### Point defects in crystals that contain copper, calculated distance to the site's neighbours and change in volume per atom

For 8 point defects in crystals that contain copper, the distance to the site's neighbours and change in volume per atom below were calculated with PBE using VASP.

| crystal | crystal structure | defect | mean distance to neighbours (Å) | change in volume (%) |
|---|---|---|---|---|
| MnNi4Cu3 | I4/mmm | 16.7% Pd | 2.5796 | 2.453 |
| MgCuPI | Pmm2 | 12.5% Te | 2.7060 | 2.188 |
| CuO | P4_2/mmc | 12.5% Ag | 2.1743 | 4.094 |
| LaCuSO | Cmme | 25% Mg, +0.5% biaxial strain in the (110) plane | 2.4561 | 2.587 |
| Zn2InCuSe4 | I-42m | Hg-doped, cell of 32 atoms | 2.7019 | 3.432 |
| CuAu5Sn6 | P-3m1 | 20% Pd | 2.8043 | −2.587 |
| SrCu2O3 | Pmmn | 16.7% N | 1.8314 | 4.155 |
| SrCuO2 | Cmcm | 25% P | 2.2105 | 13.104 |

Of these crystals, SrCuO2 with 25% P has the largest change in volume per atom, at 13.104 %, and CuAu5Sn6 with 20% Pd the smallest change in volume per atom, at −2.587 %. The change in volume per atom mostly falls as the distance to the site's neighbours rises, being smaller in crystals whose distance to the site's neighbours is larger.

Hg-doped Zn2InCuSe4 and MnNi4Cu3 with 16.7% Pd run against the tendency. Hg-doped Zn2InCuSe4 has the larger distance to the site's neighbours, 2.7019 Å against 2.5796 Å, yet the larger change in volume per atom, 3.432 % against 2.453 %. For CuO with 12.5% Ag the distance to the site's neighbours is 2.1743 Å and the change in volume per atom is 4.094 %. For SrCuO2 with 25% P they are 2.2105 Å and 13.104 %, so only the change in volume per atom differs clearly. Averaged over the 4 crystals that contain oxygen, the change in volume per atom is 5.985 %. Over the others it is 1.371 %.